## Calculated density, maximum zone-centre phonon frequency without LO shift and elastic constant C33 of crystals of space group P4/mmm that contain tin

For 16 crystals of space group P4/mmm that contain tin, the density, maximum zone-centre phonon frequency without LO shift and elastic constant C33 were calculated in VASP at the PBE level and are listed in the table.

```
crystal,density (g/cm³),"max. phonon at Γ, no LO shift (cm⁻¹)",C33 (GPa)
Cs2SnPbCl6,3.642,225.63,49.86
MgSnS2,3.948,168.31,131.11
CaTi2SnO6,4.843,737.02,302.58
Rb2Sn2O5,5.311,652.19,93.64
SrCaSn2O6,5.601,756.17,283.09
CdSnSeS,5.843,146.02,122.14
NaLaSn2O6,6.027,732.67,267.70
SnPbTeS,6.572,98.66,117.60
Cd3SnTe4,6.756,115.98,91.39
HfAl2SnO6,7.227,822.04,316.59
LaIn2Sn,7.312,140.57,77.18
Ba2Sn3PbO9,7.543,692.65,254.46
BaSn2PbO6,7.833,681.08,254.33
CuSn,7.913,104.69,77.83
ZrSnPb2O6,8.323,716.23,270.29
LaPt2Sn,12.290,134.84,135.93
```

The maximum zone-centre phonon frequency without LO shift mostly follows the elastic constant C33. A crystal whose elastic constant C33 is higher usually also has a higher maximum zone-centre phonon frequency without LO shift. SnPbTeS goes against this tendency. Its elastic constant C33 is higher than that of Cs2SnPbCl6 (117.60 GPa against 49.86 GPa), yet its maximum zone-centre phonon frequency without LO shift is lower (98.66 cm⁻¹ against 225.63 cm⁻¹). The mean maximum zone-centre phonon frequency without LO shift is 723.76 cm⁻¹ for the 8 crystals that contain oxygen and 141.84 cm⁻¹ for all others. The highest maximum zone-centre phonon frequency without LO shift in the table belongs to HfAl2SnO6 (822.04 cm⁻¹), the lowest to SnPbTeS (98.66 cm⁻¹).

Not every crystal listed here is known to be possible to make, and some exist only as calculations.